### Computed formation energies of crystals of four elements

I calculated the formation energies of 11 crystals of four elements with PBE, using CP2K, and collected the results in the following table. The mean atomic mass in the table was not a result of the calculations but followed directly from the formula of each crystal.

| crystal | structure | mean atomic mass (u) | formation energy (eV/atom) |
|---|---|---|---|
| Ru2SnSeS2 | Pc | 77.3 | −0.3387 |
| Al2Ga3As4P | R3m | 59.4 | −0.4068 |
| AlGa2InSe6 | R3 | 75.5 | −0.5105 |
| ZrTi2NbSi8 | Amm2 | 42.0 | −0.5327 |
| TaNbVC3 | Imm2 | 60.1 | −0.5719 |
| YZnCuP2 | P3m1 | 56.0 | −0.8069 |
| YSnSbS4 | I-4m2 | 65.4 | −0.8444 |
| Ta3Nb3P2N4 | P1 | 78.3 | −0.8458 |
| Li2ZnSeO | P4/mmm | 34.8 | −1.3131 |
| TaPbSbO6 | F-43m | 67.3 | −1.8180 |
| CsRbW4O12 | F-43m | 63.7 | −2.2114 |

Of all the crystals in the table, Ru2SnSeS2 had the highest formation energy (−0.3387 eV/atom), and CsRbW4O12 had the lowest formation energy (−2.2114 eV/atom). Within this set of crystals, formation energy and mean atomic mass showed no clear connection. The 3 crystals that contain oxygen had a mean formation energy of −1.7808 eV/atom, while the mean for the remaining crystals was −0.6072 eV/atom.